Listed: densities of 19 crystals of space group I-4m2 that contain tellurium, computed with r2SCAN in the unnamed code. No calculation was needed for the mean atomic mass, which follows directly from the formula.

```
crystal      density (g/cm³)  mean atomic mass (u)
TlAuTe2                  8.9                 164.1
PbBi2Te4                 7.4                 162.2
GeBi2Te4                 7.1                 143.0
GeBi2Te2S2               6.4                 115.7
ScGeBiTe4                6.2                 119.6
NaTlTe2                  6.2                 120.6
In2CuAsTe2               5.8                 103.9
Mg2CdHg2Te5              5.7                 120.0
Zn2CdTe3                 5.6                 104.3
GeSb2Te2S2               5.4                  90.8
Cd5TeSe2S2               5.3                  91.2
GeAs2Te2S2               5.2                  77.4
Cd3TeS2                  5.2                  88.2
Cd5TeS4                  5.0                  81.8
Mg2Cd3Te5                4.9                 102.4
Zn2Cd3TeS4               4.9                  72.4
Zn5TeS4                  4.6                  58.3
Sc2GeTe2S2               4.5                  68.8
Mg5Te4S                  3.5                  66.4
```

TlAuTe2 has the highest density in the table, at 8.9 g/cm³. Mg5Te4S has the lowest, at 3.5 g/cm³. A higher mean atomic mass mostly goes with a higher density here. Compare Mg2Cd3Te5 (mean atomic mass 102.4 u, density 4.9 g/cm³) with GeAs2Te2S2 (mean atomic mass 77.4 u, density 5.2 g/cm³). Mg2Cd3Te5 has the higher mean atomic mass, yet the lower density. Volume per atom: 34.7 Å³ for Mg2Cd3Te5, 24.6 Å³ for GeAs2Te2S2. This accounts for the lower density of Mg2Cd3Te5, even though its atoms are heavier, because density is mean atomic mass divided by volume per atom. Down one group of the periodic table, with all else fixed, the density increases steadily: GeAs2Te2S2 5.2 g/cm³, GeSb2Te2S2 5.4 g/cm³, GeBi2Te2S2 6.4 g/cm³. The mean density is 5.0 g/cm³ for the 10 crystals that contain sulfur and 6.4 g/cm³ for all others.